# Maximum zone-centre phonon frequency without LO shift, Debye temperature, density and longitudinal speed of sound of crystals that contain sulfur

This entry covers 11 crystals that contain sulfur. Their maximum zone-centre phonon frequency without LO shift, Debye temperature, density and longitudinal speed of sound were calculated with PET-OMAD-S, using UPET 0.3.1.

| crystal | max. phonon at Γ, no LO shift (cm⁻¹) | elastic Debye temperature (K) | density (g/cm³) | longitudinal speed of sound (km/s) |
|---|---|---|---|---|
| VCu3S4 (I-42m) | 431.78 | 272 | 4.461 | 5.18 |
| CsLiS (P4/nmm) | 371.74 | 229 | 3.811 | 3.35 |
| CdSn2Se2S (P3m1) | 197.34 | 213 | 6.217 | 3.76 |
| Mg3BeSeS3 (R3m) | 587.46 | 320 | 2.521 | 5.70 |
| Ni3Pb2S2 (R-3m) | 369.19 | 213 | 8.997 | 3.31 |
| Cd3TeSeS (Imm2) | 246.57 | 179 | 5.527 | 3.54 |
| In3CuSb2S2 (P-4m2) | 264.67 | 209 | 5.503 | 3.78 |
| GaInS3 (Cm) | 370.94 | 281 | 4.432 | 4.51 |
| Ga2CdS4 (I-4) | 354.26 | 277 | 4.062 | 4.15 |
| Lu2ZnS4 (spinel) | 349.38 | 248 | 5.923 | 4.27 |
| Hg2SeS (P-4m2) | 225.62 | 147 | 7.865 | 3.01 |

The Debye temperature and the maximum zone-centre phonon frequency without LO shift tend to rise together. Some crystals do not follow this. Compare Ga2CdS4 with CsLiS. The Debye temperature of Ga2CdS4 is higher, at 277 K versus 229 K. Its maximum zone-centre phonon frequency without LO shift, at 354.26 cm⁻¹ versus 371.74 cm⁻¹, is lower all the same. Split the table into the 3 crystals that contain cadmium and the rest. The mean maximum zone-centre phonon frequency without LO shift is 266.06 cm⁻¹ for the first group and 371.35 cm⁻¹ for the second. Not every crystal here is known to be makeable. Some of them exist only as calculations.